For 9 crystals that contain aluminium, the maximum zone-centre phonon frequency without LO shift and volume per atom were calculated with PBE, using VASP, and the results are collected in the following table. The mean atomic mass given in the table is not a result of the calculations but follows directly from the formula.

| crystal | structure | max. phonon at Γ, no LO shift (cm⁻¹) | volume per atom (Å³) | mean atomic mass (u) |
|---|---|---|---|---|
| ScAlGa2O6 | R3 | 651.92 | 10.172 | 30.74 |
| AlBN2 | P-6m2 | 1189.30 | 10.221 | 16.45 |
| AlNiCu2 | P3m1 | 337.78 | 12.416 | 53.19 |
| Al2PN | R3m | 628.40 | 15.278 | 24.74 |
| AlAg | P2_13 | 262.19 | 17.114 | 67.43 |
| Al2Ga4As3P3 | P3m1 | 427.44 | 22.227 | 54.21 |
| AlGaSbAs | Pmm2 | 331.95 | 26.788 | 73.35 |
| AlAgTe2 | I-42d | 300.58 | 31.430 | 97.51 |
| AlSb2As3 | P3m1 | 385.13 | 32.234 | 82.54 |

At the extremes of the table are AlSb2As3, whose volume per atom of 32.234 Å³ is the largest volume per atom listed, and ScAlGa2O6, whose volume per atom of 10.172 Å³ is the smallest volume per atom. The volume per atom and the mean atomic mass rise together in most cases, though not in every pair of crystals. AlBN2 departs from this tendency. Its volume per atom is larger than that of ScAlGa2O6 (10.221 Å³ against 10.172 Å³), yet its mean atomic mass is lower (16.45 u against 30.74 u).